**Lattice parameter b and volume per atom in crystals of space group Ima2**

The table lists the calculated lattice parameter b and volume per atom of 6 crystals of space group Ima2, obtained with LDA in GPAW. Unlike the other quantities, the mean atomic mass is taken from the formula rather than calculated.

```
crystal    mean atomic mass (u)  b (Å)  volume per atom (Å³)
ZrHfAl                    98.90   6.71                 19.49
Ga2AsP                    61.34   7.82                 21.16
InAlSb2                   96.33   8.85                 30.63
ZrHfIn                   128.18   6.80                 21.21
Cd3HgTe3S                119.08   8.81                 30.36
ZrHfGa                   113.15   6.55                 18.90
```

A larger lattice parameter b tends to go with a larger volume per atom. The tendency does not hold for Ga2AsP and ZrHfIn: the lattice parameter b of Ga2AsP is larger (7.82 Å against 6.80 Å), while its volume per atom is smaller (21.16 Å³ against 21.21 Å³). Crystals that contain zirconium, 3 in number, average a lattice parameter b of 6.69 Å, the others 8.49 Å. With LDA, volumes usually come out slightly too small and densities correspondingly slightly too high.